Here we look at 7 crystals of space group P4/mmm. The table shows their elastic constant C44, minimum optical phonon frequency, shear modulus and volume per atom. We calculated these values with PET-OMAD-S, using UPET.

```
crystal    C44 (GPa)  min. optical phonon at Γ (cm⁻¹)  shear modulus (GPa)  volume per atom (Å³)
TiVCN            139                            228.8                  165                 9.100
TiIn              84                            168.4                   53                18.449
TaNbNi2           97                            115.8                   65                13.852
ZnAl7             37                            112.8                   34                16.020
Ta3NbC4          105                             91.0                  150                10.963
AlPt5P            70                             66.7                   78                14.747
Mg2GePBr3         21                            −96.7                   29                22.852
```

Which crystal has the largest volume per atom? The answer is Mg2GePBr3, with 22.852 Å³. The smallest volume per atom is found for TiVCN, with 9.100 Å³. Now compare the volume per atom with the shear modulus. Crystals with a larger volume per atom mostly have a lower shear modulus. This is a tendency, not a strict rule. The trend has exceptions, and TiIn and ZnAl7 are one example. TiIn has a larger volume per atom than ZnAl7 (18.449 Å³ versus 16.020 Å³). Still, the shear modulus of TiIn is higher (53 GPa versus 34 GPa).

Check the table for negative phonon frequencies first. A negative number marks an imaginary frequency. If the table has one, the structure is not stable as it stands.